# Density of states near the Fermi level, surface energy, mean nearest-neighbour distance and work function of films that contain molybdenum

The table contains 9 films that contain molybdenum. For each crystal it shows the density of states near the Fermi level, surface energy, mean nearest-neighbour distance and work function, calculated with PBEsol in VASP.

```
crystal	crystal structure	film	DOS within 0.2 eV of the Fermi level (states/eV per atom)	surface energy (J/m²)	mean nearest-neighbour distance (Å)	work function (eV)
In2WMoAs2(100)	C2/m	9.3 Å	0.7	0.5	2.66	4.1
HfMoN2(11-20)	P-6m2	8.9 Å	0.6	1.7	2.10	4.0
TiRuMo2N2(100)	Imm2	4.2 Å	0.9	2.0	2.05	3.9
Pd8Mo(100)	I4/mmm	8.2 Å	1.2	2.1	2.66	5.0
MoP(11-20)	WC type	11.2 Å	0.7	2.7	2.41	4.6
W3MoSi8(010)	Cmmm	11.7 Å	0.5	2.8	2.55	4.5
Ti5MoN6(100)	C2/m	13.4 Å	0.4	2.8	2.06	3.4
FeMo2(11-20)	CdI2 type	6.5 Å	1.0	2.9	2.58	4.8
Ni4WMo(100)	C2/m	11.4 Å	1.0	2.9	2.51	5.2
```

In general, the work function is larger where the density of states near the Fermi level is higher, although there are exceptions. Compare TiRuMo2N2(100) and W3MoSi8(010). TiRuMo2N2(100) has the higher density of states near the Fermi level, 0.9 states/eV per atom against 0.5 states/eV per atom. Its work function, however, is smaller: 3.9 eV against 4.5 eV. The density of states near the Fermi level is highest for Pd8Mo(100), at 1.2 states/eV per atom, and lowest for Ti5MoN6(100), at 0.4 states/eV per atom.